The table lists the change in volume per atom and distance to the site's neighbours of 9 point defects in crystals that contain selenium, calculated with vdW-DF-C09 in SIESTA.

```
crystal     crystal structure                                                             defect  change in volume (%)  mean distance to neighbours (Å)
WMoSe3S                  P3m1  P-doped, −2% biaxial strain in the (0001) plane, cell of 24 atoms                 -1.65                             2.42
Mo2SeS3                  P3m1                                                            16.7% P                 -1.05                             2.44
NbWTeSe3                   Pm                                                            16.7% P                 -1.08                             2.46
Mo2TeSe2S                P3m1                                                           12.5% Br                  0.55                             2.66
NbWSe2S2                P-6m2                                                           12.5% As                 -0.71                             2.67
W2TeSe2S                 P3m1                                                           8.33% Br                  0.10                             2.67
W4Te3Se2S3                 Pm                                                             25% Sb                  3.98                             2.86
Pb2SeS                   R-3m                                                            14.3% P                 -0.65                             2.92
MgZnSe2                P6_3mc                                                             25% Sb                  3.05                             2.94
```

The change in volume per atom is largest for W4Te3Se2S3 with 25% Sb (3.98 %) and smallest for P-doped WMoSe3S (-1.65 %). Sorted by distance to the site's neighbours, the crystals fall roughly into the same order by change in volume per atom. A larger distance to the site's neighbours usually comes with a larger change in volume per atom. The tendency does not hold for Pb2SeS with 14.3% P and Mo2TeSe2S with 12.5% Br. The distance to the site's neighbours of Pb2SeS with 14.3% P, 2.92 Å, is larger than that of Mo2TeSe2S with 12.5% Br, 2.66 Å, but its change in volume per atom, -0.65 %, is smaller than the 0.55 % of Mo2TeSe2S with 12.5% Br. Although the distance to the site's neighbours of Pb2SeS with 14.3% P (2.92 Å) is close to that of MgZnSe2 with 25% Sb (2.94 Å), the change in volume per atom of Pb2SeS with 14.3% P is -0.65 %, clearly different from the 3.05 % of MgZnSe2 with 25% Sb.